The Young's modulus, minimum direct gap and Debye temperature of 9 crystals of space group R3m that contain tellurium were determined by r2SCAN calculations in the unnamed code and are presented below.

```
crystal     Young's modulus (GPa)  minimum direct gap (eV)  elastic Debye temperature (K)
HgCdTe2                        37                      0.2                          147.0
MgHgTe2                        36                      0.6                          157.3
CdTe                           37                      1.2                          159.6
Pb4Te3Se                       52                      0.7                          165.8
HgZnTe2                        48                      0.4                          171.6
GeTe                           57                      0.9                          216.8
ZnTe                           64                      1.8                          229.0
Zn2TeSe                        70                      1.0                          251.0
ZnBe3Te2S2                    109                      2.1                          388.9
```

Among the crystals considered, ZnBe3Te2S2 has the largest minimum direct gap (2.1 eV), while HgCdTe2 has the smallest (0.2 eV). The Debye temperature generally follows the minimum direct gap, being higher in crystals whose minimum direct gap is larger.

One departure from the trend concerns CdTe and HgZnTe2: the minimum direct gap of CdTe is larger (1.2 eV versus 0.4 eV), yet its Debye temperature (159.6 K) is lower than that of HgZnTe2 (171.6 K). For the 3 entries that contain mercury, the mean minimum direct gap amounts to 0.4 eV, as against 1.3 eV for the rest.